We report the Young's modulus, transverse speed of sound and Poisson's ratio of 15 crystals of three elements, calculated at the rigid-ion Morse level with LAMMPS.

```
crystal   structure  Young's modulus (GPa)  transverse speed of sound (km/s)  Poisson's ratio
TiSiO4         Pmmm                    331                              5.58            0.291
MgZn4O5        R-3m                    278                              4.09            0.251
LiScO2        P-6m2                    140                              4.12            0.357
Ca3ZnO4        R-3m                    141                              3.59            0.316
Mg6ZnO7        C2/m                    256                              5.03            0.251
GeSnO4         Cmmm                    346                              4.54            0.267
MgNiO2        P-3m1                    270                              4.60            0.250
Mg2Zn3O5       Imm2                     96                              2.76            0.385
CaZrO3          R-3                    160                              3.77            0.312
Sr4CaO5        I4/m                    114                              3.06            0.268
BaGe2O5         P-1                    154                              3.20            0.243
SrMg3O4       Pm-3m                    175                              4.23            0.253
Sr3MgO4       Pm-3m                    118                              3.17            0.264
MnZn3O4       Pm-3m                    251                              3.82            0.251
SnSiO4         Pmma                     61                              2.91            0.395
```

Crystals with a higher transverse speed of sound tend to have a higher Young's modulus as well. This does not hold for LiScO2 and CaZrO3: LiScO2 has the higher transverse speed of sound (4.12 km/s against 3.77 km/s), but its Young's modulus is lower (140 GPa against 160 GPa).